For this part of the report, 14 crystals that contain nickel were calculated with SevenNet-l3i5 in SevenNet 0.13.0, and their mean nearest-neighbour distance, formation energy and minimum optical phonon frequency are given in the table.

| crystal | structure | mean nearest-neighbour distance (Å) | formation energy (eV/atom) | min. optical phonon at Γ (cm⁻¹) |
|---|---|---|---|---|
| Sc2Ni2N3Cl3 | P-6m2 | 2.1241 | -0.6204 | -197.77 |
| Co2NiRhP2 | P-62m | 2.2717 | -0.5087 | -92.44 |
| Co2Ni2RuSi10 | R-3m | 2.3058 | -0.4287 | 49.08 |
| NiPdSi2 | P2_1/m | 2.3325 | -0.5022 | 93.52 |
| NiRuSi4 | R-3m | 2.3632 | -0.3979 | 65.25 |
| MnFeNi | I4mm | 2.3916 | -0.0705 | 195.97 |
| Ti2NiPt3Si2 | Pm | 2.4327 | -0.7349 | 51.24 |
| HfCo5NiGe6 | Cmm2 | 2.4383 | -0.3491 | -58.82 |
| Al2Co3Ni | Amm2 | 2.4606 | -0.3673 | -25.12 |
| Hf2NiPtSi4 | Pm | 2.4640 | -0.5601 | 84.83 |
| Ni2Cu2Ru | C2/m | 2.5035 | 0.1488 | 136.39 |
| Ni2CuAuSn4 | P2/m | 2.6073 | -0.1864 | 38.50 |
| InNiAg | P3m1 | 2.6166 | -0.0081 | -33.00 |
| NiPdSn8 | C222 | 2.7540 | -0.1694 | 34.99 |

Across the table, the formation energy did not follow the minimum optical phonon frequency in any clear way. In the table of phonon frequencies, a negative value stood for an imaginary frequency, which meant that the structure was not stable in this form.